# Longitudinal speed of sound and maximum zone-centre phonon frequency without LO shift of crystals of four elements

The table below lists the longitudinal speed of sound and maximum zone-centre phonon frequency without LO shift of 6 crystals of four elements. All values were calculated with MACE-MPA-0 in MACE 0.3.16.

| crystal | structure | longitudinal speed of sound (km/s) | max. phonon at Γ, no LO shift (cm⁻¹) |
|---|---|---|---|
| Hf2NbCN2 | I4mm | 6.380 | 536.76 |
| LuScTa2O8 | P2 | 5.534 | 795.59 |
| GeSnSeS | P4/mmm | 4.225 | 126.60 |
| Al3Ga2Sb4As | Imm2 | 4.406 | 301.73 |
| HfNb2VSi8 | Imm2 | 6.714 | 420.37 |
| BaSnTeO2 | P4/mmm | 3.946 | 218.30 |

Comparing any two crystals in the table, the one with the higher maximum zone-centre phonon frequency without LO shift will usually have the higher longitudinal speed of sound too. This is a general pattern rather than a rule without exceptions. We can see an exception when we compare LuScTa2O8 with HfNb2VSi8. LuScTa2O8 has the higher maximum zone-centre phonon frequency without LO shift (795.59 cm⁻¹ against 420.37 cm⁻¹), and yet its longitudinal speed of sound of 5.534 km/s is lower than the 6.714 km/s of HfNb2VSi8. The longitudinal speed of sound spans a range from 3.946 km/s for BaSnTeO2 up to 6.714 km/s for HfNb2VSi8. These are the lowest and highest values in the table.